## Calculated Fermi velocity and volume per atom of crystals of the Cu3Au type

The following table contains the Fermi velocity and volume per atom of 9 crystals of the Cu3Au type. These values were obtained by calculation with PW91, run in SIESTA 5.4.2. PW91 usually gives volumes slightly larger than measured, and hence densities slightly too low.

```
crystal  mean Fermi velocity (×10⁵ m/s)  volume per atom (Å³)
Cu3Au                              9.01                  13.5
TaIr3                              6.04                  15.1
ZrRu3                              4.51                  15.6
HfRh3                              4.21                  15.4
MnPt3                              4.16                  15.2
TiZn3                              3.56                  14.9
MnPd3                              3.54                  15.1
MnNi3                              2.87                  11.3
AuPd3                              2.85                  16.0
```

- Of the crystals in the table, AuPd3 had the largest volume per atom, at 16.0 Å³, and MnNi3 the smallest, at 11.3 Å³.
- Knowing the Fermi velocity of a crystal in this table gave little indication of its volume per atom.
- With almost the same Fermi velocity (2.87 ×10⁵ m/s against 2.85 ×10⁵ m/s), MnNi3 and AuPd3 still differed markedly in volume per atom (11.3 Å³ against 16.0 Å³).
- Each step down the group in the series MnNi3 11.3 Å³, MnPd3 15.1 Å³, MnPt3 15.2 Å³ brought an increase in the volume per atom.